Elastic constant C44, longitudinal speed of sound and minimum optical phonon frequency across a set of crystals of space group R3

Calculated values of elastic constant C44, longitudinal speed of sound and minimum optical phonon frequency for 16 crystals of space group R3 are collected in the table. The calculations used PET-OMat-S in UPET.

```
crystal     C44 (GPa)  longitudinal speed of sound (km/s)  min. optical phonon at Γ (cm⁻¹)
Cr2AlGaO6         114                                8.38                            198.9
InCo3O6           113                                6.95                            156.5
ScAl5N6           103                                9.69                            185.5
AlGa5N6           101                                7.68                            149.3
Fe3PdIr3           78                                4.59                             99.3
Ru4SiGe3           63                                5.36                            114.2
Ru3WGe4            57                                5.00                             81.5
MgCdGePbO6         54                                5.57                             99.2
VCuGe2O6           51                                6.90                             89.8
NaFeBi2O6          49                                4.77                            107.5
Ru4SiSn3           48                                4.77                             92.0
AlRu2BiO6          46                                5.67                             99.5
HfFe2PbO6          43                                5.05                             76.8
Mg2ZrVS6           25                                5.80                             92.2
Ru4SiPb3           20                                3.56                             52.0
Ti2MnSnO6          18                                5.57                             86.9
```

The minimum optical phonon frequency is highest for Cr2AlGaO6 (198.9 cm⁻¹) and lowest for Ru4SiPb3 (52.0 cm⁻¹). A tendency is clear: where the elastic constant C44 is higher, the minimum optical phonon frequency is mostly higher too.

Ru3WGe4 runs against this: its elastic constant C44 is higher than that of AlRu2BiO6 (57 GPa against 46 GPa), yet its minimum optical phonon frequency, 81.5 cm⁻¹, is lower than the 99.5 cm⁻¹ of AlRu2BiO6. For the 4 crystals that contain aluminium, the mean minimum optical phonon frequency comes to 158.3 cm⁻¹. The other crystals give a mean of 95.7 cm⁻¹.